## Calculated mean nearest-neighbour distance and shear modulus of crystals that contain zinc

The table lists the mean nearest-neighbour distance and shear modulus of 6 crystals that contain zinc, calculated with optB86b-vdW in VASP.

```
crystal           mean nearest-neighbour distance (Å)  shear modulus (GPa)
Mg3ZnO4 (P4/mmm)                                2.110                  111
Mg3ZnO4 (Cmmm)                                  2.108                  107
ZnO (rock salt)                                 2.151                   68
MgZnO2 (P3m1)                                   1.983                   43
ZnO (wurtzite)                                  1.986                   39
LiZn (Fd-3m)                                    2.654                   27
```

The largest mean nearest-neighbour distance in the table is found for LiZn, with 2.654 Å. The smallest mean nearest-neighbour distance is that of MgZnO2, with 1.983 Å. Sorting the crystals by mean nearest-neighbour distance does not produce any clear ordering in shear modulus.